For 12 crystals that contain oxygen I calculated the Grüneisen parameter, linear thermal expansion coefficient at 300 K and density with PET-OMAD-S, using UPET 0.3.1, and collected the results below.

```
crystal     structure  Grüneisen parameter at 300 K  linear thermal expansion at 300 K (×10⁻⁶/K)  density (g/cm³)
Li2SiO3        Cmc2_1                           1.0                                           13            2.538
MgO         rock salt                           1.6                                           11            3.566
Al2O3            R-3c                           1.3                                            6            3.950
KSbO3             R-3                           1.3                                           15            4.483
LiGaO2           R-3m                           1.5                                           15            5.101
Zn4SO3          P-43m                           0.6                                            5            5.300
Zn2SeO          P-4m2                           0.5                                            4            5.718
BaMo2PbO8         I-4                           1.5                                           17            5.902
NbGaO4           P2/c                           1.3                                            7            5.914
Zn4TeO3         P-43m                           1.1                                            9            6.079
AlIn2Cu3O6       C2/m                           1.1                                            7            6.112
GaAgO2       P6_3/mmc                           1.3                                            9            7.293
```

Of all the crystals here, Li2SiO3 has the lowest density, 2.538 g/cm³, and GaAgO2 the highest, 7.293 g/cm³. Sorting by linear thermal expansion coefficient at 300 K tells little about density. The two look unrelated in this set. The 3 crystals that contain gallium have a mean density of 6.103 g/cm³, the others one of 4.850 g/cm³.